The table below lists the layer spacing and mean nearest-neighbour distance of 10 sheets that contain molybdenum, calculated with MACE-MPA-0+D3(BJ) in MACE.

| crystal | form | layer spacing (Å) | mean nearest-neighbour distance (Å) |
|---|---|---|---|
| MoTeSe | 4 layers | 6.728 | 2.60 |
| MoSe2 | 2 layers | 6.522 | 2.53 |
| WMoSe4 | 5 layers | 6.601 | 2.53 |
| WMoSe2S2 | 2 layers | 6.365 | 2.45 |
| W3MoSe2S6 | 2 layers | 6.283 | 2.43 |
| W2MoSeS5 | 2 layers | 6.182 | 2.42 |
| MoS2 | 4 layers | 6.040 | 2.41 |
| WMo2S6 | 2 layers | 6.121 | 2.40 |
| W4MoS10 | 2 layers | 6.040 | 2.40 |
| W2MoS6 | 2 layers | 6.064 | 2.40 |

Crystals with a larger mean nearest-neighbour distance mostly had a larger layer spacing as well, though not in every case. Comparing MoS2 with WMo2S6 gave an exception. MoS2 had a larger mean nearest-neighbour distance, 2.41 Å against 2.40 Å, and still a layer spacing that was smaller, 6.040 Å against 6.121 Å.